Films with (100) faces that contain oxygen: electron affinity and mean nearest-neighbour distance

We report here the electron affinity and mean nearest-neighbour distance of 6 films with (100) faces that contain oxygen, as calculated at the PBEsol+D3(BJ) level in SIESTA.

| crystal | crystal structure | film | electron affinity (eV) | mean nearest-neighbour distance (Å) |
|---|---|---|---|---|
| LaGaO3(100) | – | 8 Å, O at the surface | 3.606 | 2.030 |
| La3Ga3Se2O7(100) | – | 8 Å, Se at the surface | 4.874 | 2.109 |
| Si3GeO8(100) | Cmmm | 9.1 Å | 4.977 | 1.753 |
| ZnO(100) | P4_2/mnm | 11.0 Å | 4.602 | 1.903 |
| La3Ga3S2O7(100) | – | 8 Å, S at the surface | 4.789 | 2.090 |
| ZnCdO2(100) | Pmn2_1 | 6.8 Å | 4.727 | 1.983 |

We find no evident correlation between the electron affinity and the mean nearest-neighbour distance across these crystals. The largest electron affinity in the table is that of Si3GeO8(100) (4.977 eV), and the smallest is that of LaGaO3(100) (3.606 eV).